**Table of effective electron mass, volume per atom and density for crystals that contain silver**

This table collects the calculated effective electron mass, volume per atom and density of 9 crystals that contain silver. All values come from LDA calculations carried out in SIESTA.

\begin{tabular}{lrrrr}
\hline
crystal & structure & electron mass (mₑ) & volume per atom (Å³) & density (g/cm³) \\
\hline
TiAg4Se2S2 & Fmm2 & 0.918 & 21.387 & 6.05 \\
Sc2CuAgO4 & P-6m2 & 0.788 & 12.699 & 5.32 \\
Sc2AlAg3O6 & C2/m & 0.567 & 12.276 & 6.05 \\
CuAgBi2O4 & P-6m2 & 0.400 & 17.500 & 7.75 \\
Ag8S3O & F-43m & 0.387 & 22.634 & 5.96 \\
LiAgCl2 & R-3m & 0.356 & 17.727 & 4.35 \\
Li3Ag3BrCl5 & P3m1 & 0.340 & 17.991 & 4.63 \\
AlCd2AgS4 & I-42m & 0.166 & 22.141 & 4.57 \\
AgGaS2 & I-42d & 0.138 & 20.646 & 4.86 \\
\hline
\end{tabular}

The density ranges from 4.35 g/cm³ for LiAgCl2 to 7.75 g/cm³ for CuAgBi2O4. There is a general tendency for a higher density to be accompanied by a larger effective electron mass.

AgGaS2 is an exception: its density is higher than that of LiAgCl2 (4.86 g/cm³ against 4.35 g/cm³), yet its effective electron mass is smaller (0.138 mₑ against 0.356 mₑ). The comparison of CuAgBi2O4 with Sc2CuAgO4 gives a further exception. The density is 7.75 g/cm³ for CuAgBi2O4 and 5.32 g/cm³ for Sc2CuAgO4, so CuAgBi2O4 has the higher density, yet its effective electron mass of 0.400 mₑ is smaller than the value of 0.788 mₑ for Sc2CuAgO4. The 4 crystals that contain oxygen have a mean density of 6.27 g/cm³, against 4.89 g/cm³ for the rest. TiAg4Se2S2 and Ag8S3O have nearly the same density (6.05 g/cm³ and 5.96 g/cm³) but clearly different effective electron masses (0.918 mₑ and 0.387 mₑ).

Calculations with LDA typically underestimate volumes by a small amount, leading to densities that are slightly too high.